## Defect formation energy and gap between filled and empty levels of selected point defects in crystals that contain barium

Below, 7 point defects in crystals that contain barium with their defect formation energy and gap between filled and empty levels, each value calculated at the PBEsol level in ABINIT 10.8.3.

| crystal | crystal structure | defect | defect formation energy (eV) | gap between filled and empty levels (eV) |
|---|---|---|---|---|
| Ba3Si6N4O9 | P3 | O vacancy (site 1 of 3), cell of 43 atoms | 5.56 | 4.30 |
| BaZr2PbO6 | Pmm2 | O vacancy (2-fold site), cell of 29 atoms | 5.05 | 0.80 |
| Ba2ZnO3 | C2/c | O vacancy (site 3 of 4), cell of 23 atoms | 4.18 | 1.47 |
| BaPbF6 | R-3m | F vacancy, +1.6% biaxial strain in the (0001) plane, cell of 23 atoms | 2.82 | 0.20 |
| BaB2S4 | Cc | B vacancy (3-fold site), cell of 27 atoms | 2.69 | 0.35 |
| Ba3ZrSn2O9 | P4/mmm | Li interstitial, cell of 31 atoms | 0.94 | 0.00 |
| Ba3Si4 | P4_2/mnm | Si vacancy (8-fold site), cell of 27 atoms | 0.23 | 0.00 |

Crystals with a higher defect formation energy tend to have a larger gap between filled and empty levels as well, though not without exceptions. The tendency breaks for the O vacancy in BaZr2PbO6 and the O vacancy in Ba2ZnO3. Although the defect formation energy of the O vacancy in BaZr2PbO6 (5.05 eV) is higher than that of the O vacancy in Ba2ZnO3 (4.18 eV), the gap between filled and empty levels of the O vacancy in BaZr2PbO6 (0.80 eV) is smaller than that of the O vacancy in Ba2ZnO3 (1.47 eV). The 4 crystals that contain oxygen have a mean gap between filled and empty levels of 1.64 eV, the rest a mean of 0.18 eV. For the defects: neutral charge state, with the pure elements as the reservoir for exchanged atoms.